The table lists the gap between filled and empty levels, maximum atomic spin moment and substitution energy of 8 point defects in crystals that contain oxygen, calculated with r2SCAN in VASP.

| crystal | crystal structure | defect | gap between filled and empty levels (eV) | max. spin moment of an atom (μB) | substitution energy (eV) |
|---|---|---|---|---|---|
| Cr2CoO4 | spinel | Mn-doped, cell of 28 atoms | 1.616 | 4.371 | −1.51 |
| Na2TaO3 | C2/m | Ca-doped, cell of 36 atoms | 0.000 | 0.139 | −0.21 |
| Sr2MnO4 | I4/mmm | Cr-doped, cell of 28 atoms | 0.350 | 2.736 | −0.06 |
| BaGeB2O6 | R-3 | Ga-doped, cell of 70 atoms | 0.000 | 0.077 | 1.63 |
| Ba2ZrTiO6 | Pmm2 | V-doped, cell of 40 atoms | 0.900 | 0.943 | 2.31 |
| Mg3ZnGe2O8 | R-3m | In-doped, cell of 28 atoms | 0.000 | 0.191 | 2.76 |
| Si3SnO8 | Immm | Bi-doped, cell of 48 atoms | 0.158 | 0.256 | 5.05 |
| HfSiO4 | I4_1/amd | Cu-doped, cell of 48 atoms | 0.000 | 0.992 | 14.00 |

There is a tendency for a larger gap between filled and empty levels to go with a larger maximum atomic spin moment. The trend does not hold everywhere. Compared with Cu-doped HfSiO4, Bi-doped Si3SnO8 has a larger gap between filled and empty levels (0.158 eV against 0.000 eV), but its maximum atomic spin moment is smaller (0.256 μB against 0.992 μB).